### Crystals with the cubic Laves structure that contain aluminium, with mean nearest-neighbour distance, transverse speed of sound, Young's modulus and Poisson's ratio

Here are 9 crystals with the cubic Laves structure that contain aluminium. The mean nearest-neighbour distance, transverse speed of sound, Young's modulus and Poisson's ratio in each row come from PET-OMat-S calculations run in UPET 0.3.1.

```
crystal  mean nearest-neighbour distance (Å)  transverse speed of sound (km/s)  Young's modulus (GPa)  Poisson's ratio
HfAl2                                 2.7911                               3.4                  204.7           0.2142
ZrAl2                                 2.8133                               4.3                  201.5           0.1948
ScAl2                                 2.8371                               4.9                  169.3           0.1779
LuAl2                                 2.8993                               3.1                  151.0           0.1937
YAl2                                  2.9451                               4.0                  145.0           0.1786
LaAl2                                 3.0484                               3.2                  113.5           0.1974
CaAl2                                 2.9976                               4.4                  109.8           0.1605
SrAl2                                 3.0972                               3.7                  103.0           0.1404
BaAl2                                 3.1932                               3.0                   88.0           0.1599
```

Crystals with a larger mean nearest-neighbour distance mostly have a lower Young's modulus. CaAl2 and LaAl2 are one counterexample. The mean nearest-neighbour distance of LaAl2 (3.0484 Å) is larger than that of CaAl2 (2.9976 Å), but the Young's modulus of LaAl2 (113.5 GPa) is higher than that of CaAl2 (109.8 GPa). The mean nearest-neighbour distance ranges from 2.7911 Å for HfAl2 up to 3.1932 Å for BaAl2. CaAl2 2.9976 Å, SrAl2 3.0972 Å, BaAl2 3.1932 Å. Going down the group, the mean nearest-neighbour distance rises at each step.